### Crystals that contain lead: minimum direct gaps

Values for minimum direct gaps of 10 crystals that contain lead come from HSE06 calculations run in the unnamed plane-wave code. All structures had been relaxed with rVV10 before these runs. Mean atomic mass comes straight from the formula, not from the calculations.

```
crystal             mean atomic mass (u)  minimum direct gap (eV)
LaTaPb2O6 (Pmm2)                    83.0                      3.1
ZnPbO2 (P2_1/m)                     76.1                      2.7
SnPbO2 (Pmm2)                       89.5                      2.5
ZnPbO2 (Pmma)                       76.1                      2.1
ScPbAsI2 (P-6m2)                   116.2                      1.4
HgPbSe2 (P3m1)                     141.4                      1.3
Ge4PbTe4S (R3m)                    104.0                      1.2
SiPbTeC (R3m)                       93.7                      0.9
Pb4TeSeS2 (Pm)                     137.4                      0.8
PbAs2Te2Se2 (R-3m)                 110.0                      0.6
```

Where the minimum direct gap is larger, the mean atomic mass is mostly lower. ScPbAsI2 and SiPbTeC go against this: ScPbAsI2 has the larger minimum direct gap (1.4 eV vs 0.9 eV), yet its mean atomic mass is higher (116.2 u vs 93.7 u). The minimum direct gap averages 2.6 eV over the 4 crystals that contain oxygen and 1.0 eV over the rest. The largest minimum direct gap belongs to LaTaPb2O6 (3.1 eV) and the smallest to PbAs2Te2Se2 (0.6 eV).